Calculated mean nearest-neighbour distance and band gap of sheets that contain gallium

This table gives calculated values of the mean nearest-neighbour distance and band gap for 9 sheets that contain gallium. The calculations used PBEsol as implemented in GPAW.

```
crystal      mean nearest-neighbour distance (Å)  band gap (eV)
AlGaSeS                                   2.3769           1.85
Ga8Se5S3                                  2.3935           2.19
Ga8TeSe3S4                                2.3960           2.05
Al2Ga4Se5S                                2.4022           2.22
Ga8Te3SeS4                                2.4225           1.67
GaCuTe2                                   2.4859           0.00
GaTlSeS                                   2.5285           1.43
Al3GaTe2Se2                               2.5325           1.53
Al3GaTe4                                  2.5877           1.38
```

There is a tendency for the mean nearest-neighbour distance to be smaller where the band gap is larger. Al2Ga4Se5S and AlGaSeS go against this tendency. The band gap of Al2Ga4Se5S is larger (2.22 eV against 1.85 eV), while its mean nearest-neighbour distance is larger: 2.4022 Å against 2.3769 Å. The mean nearest-neighbour distance ranges from 2.3769 Å for AlGaSeS to 2.5877 Å for Al3GaTe4.